Calculated formation energy and volume per atom of crystals of space group Immm that contain tin

Here we turn to 9 crystals of space group Immm that contain tin, whose formation energy and volume per atom were calculated with PBE. All calculations were made in VASP, and the table below sets out the results.

```
crystal     formation energy (eV/atom)  volume per atom (Å³)
Mg2SnO3                          -1.92                 12.21
Dy3Co6Sn5                        -0.35                 18.40
CuAgAu2Sn2                       -0.08                 19.88
Mg2SnS3                          -1.01                 20.53
NdFeGeSn                         -0.34                 21.33
Mg2SnSe3                         -0.92                 23.52
Tm6Ni2Sn                         -0.43                 24.30
Dy6Co2Sn                         -0.34                 25.05
Mg2SnTe3                         -0.61                 28.94
```

The formation energy and the volume per atom do not appear to be related in any clear way for these crystals. Of all the crystals in the table, CuAgAu2Sn2 has the highest formation energy, -0.08 eV/atom, and Mg2SnO3 the lowest, -1.92 eV/atom.